Maximum atomic spin moment and gap between filled and empty levels of point defects in crystals that contain silicon

Below are the maximum atomic spin moment and gap between filled and empty levels for 12 point defects in crystals that contain silicon. All values were calculated with r2SCAN using VASP.

| crystal | crystal structure | defect | max. spin moment of an atom (μB) | gap between filled and empty levels (eV) |
|---|---|---|---|---|
| SiO2 | P4_12_12 | 6.25% Fe | 3.3 | 0.89 |
| Si | Cmcm | Co-doped, cell of 60 atoms | 1.0 | 0.31 |
| TiSi3O8 | P2/m | 6.25% N | 0.6 | 1.45 |
| LuScSi2O7 | C2 | F-doped, cell of 33 atoms | 0.5 | 0.05 |
| SiC | R3m | 14.3% Bi | 0.4 | 0.00 |
| Si2GeN4 | P2_1/m | C-doped, cell of 28 atoms | 0.4 | 1.29 |
| MgSiAs2O8 | Amm2 | H interstitial, cell of 25 atoms | 0.2 | 0.75 |
| MgSiO3 | Cmcm | 8.33% Bi | 0.2 | 0.38 |
| SiGe | zinc blende | Ge vacancy, cell of 31 atoms | 0.1 | 0.00 |
| TiSiC2 | R3m | P-doped, cell of 48 atoms | 0.1 | 0.00 |
| HfSiC2 | R3m | Bi-doped, +2.25% biaxial strain in the (0001) plane, cell of 28 atoms | 0.1 | 0.00 |
| SiC2N4 | Pn-3m | Ga-doped, cell of 56 atoms | 0.1 | 0.00 |

A mean gap between filled and empty levels of 0.00 eV is found for the 4 crystals that contain carbon, and one of 0.64 eV for the others. On the whole, the maximum atomic spin moment is larger where the gap between filled and empty levels is larger. C-doped Si2GeN4 goes against this tendency. Its gap between filled and empty levels is larger than that of Co-doped Si (1.29 eV against 0.31 eV), yet its maximum atomic spin moment, 0.4 μB, is smaller than the 1.0 μB of Co-doped Si.